Below are the volume per atom and Young's modulus of 12 crystals of three elements. We calculated them with MACE-MPA-0, using MACE.

\begin{tabular}{lrrr}
\hline
crystal & structure & volume per atom (Å³) & Young's modulus (GPa) \\
\hline
CrBe2Co & Heusler & 9.455 & 239 \\
MgZn3O4 & Pm-3m & 10.079 & 199 \\
NbMoN2 & P6\_3/mmc & 10.391 & 477 \\
CoNi3Si2 & P2\_1/m & 10.806 & 209 \\
Nb5VN6 & P-6 & 11.224 & 226 \\
Fe4Co3Pd & P4/mmm & 12.294 & 197 \\
ZrSiC2 & P6\_3mc & 13.511 & 96 \\
NbAl6Mo & Cmmm & 15.094 & 234 \\
Mn2PdPt & Pmmm & 15.141 & 138 \\
CeNi4Pb & Cmmm & 16.233 & 106 \\
Mn3Cr3Bi2 & P-6m2 & 16.651 & 80 \\
Mg2Sc6N & Fm-3m & 21.477 & 69 \\
\hline
\end{tabular}

The highest Young's modulus belongs to NbMoN2, with 477 GPa. The lowest Young's modulus belongs to Mg2Sc6N, with 69 GPa. Compare the Young's modulus with the volume per atom. In most cases the crystal whose Young's modulus is higher has the smaller volume per atom. NbAl6Mo and MgZn3O4 break the pattern. With 234 GPa against 199 GPa, NbAl6Mo has the higher Young's modulus. Its volume per atom of 15.094 Å³ is larger than the 10.079 Å³ of MgZn3O4. For the 3 crystals that contain niobium, the Young's modulus averages 312 GPa. For all the others it averages 148 GPa.